The density of states near the Fermi level and mean nearest-neighbour distance of crystals that contain oxygen

The following table gives calculated density of states near the Fermi level and mean nearest-neighbour distance for 16 crystals that contain oxygen. The calculations used vdW-DF-C09 as implemented in SIESTA.

```
crystal             structure  DOS within 0.2 eV of the Fermi level (states/eV per atom)  mean nearest-neighbour distance (Å)
CoPdSeO                   R3m                                                      0.828                               2.0645
LaScTi2O6                  Cm                                                      0.367                               2.0124
SrFeCO2                P4/mmm                                                      0.369                               2.0601
Ba2ZrRuO6              P4/mmm                                                      0.469                               2.1917
CaRh2O6                 P-31m                                                      0.868                               1.9914
VWO4                    I-4m2                                                      0.335                               1.9373
RhO2                   rutile                                                      0.615                               1.9453
Sr2NbPbO6              P4/mmm                                                      0.085                               2.2118
BaAl2SnO6              P4/mmm                                                      0.287                               2.0263
NbMoO5                   Amm2                                                      0.342                               1.8995
Nb2SnPbO6              P4/mmm                                                      0.410                               2.1883
FeNi2O3                 P-3m1                                                      1.033                               2.0759
Sr2TiTaO6              P4/mmm                                                      0.197                               2.1292
TiNbPb2O6              P4/mmm                                                      0.242                               2.1385
SrRuO3       cubic perovskite                                                      0.657                               2.1237
Sr2Fe2S2OF2            I4/mmm                                                      0.550                               2.3260
```

The mean nearest-neighbour distance is largest for Sr2Fe2S2OF2, with 2.3260 Å, and smallest for NbMoO5, with 1.8995 Å. Knowing the density of states near the Fermi level of one of these crystals gives little indication of its mean nearest-neighbour distance.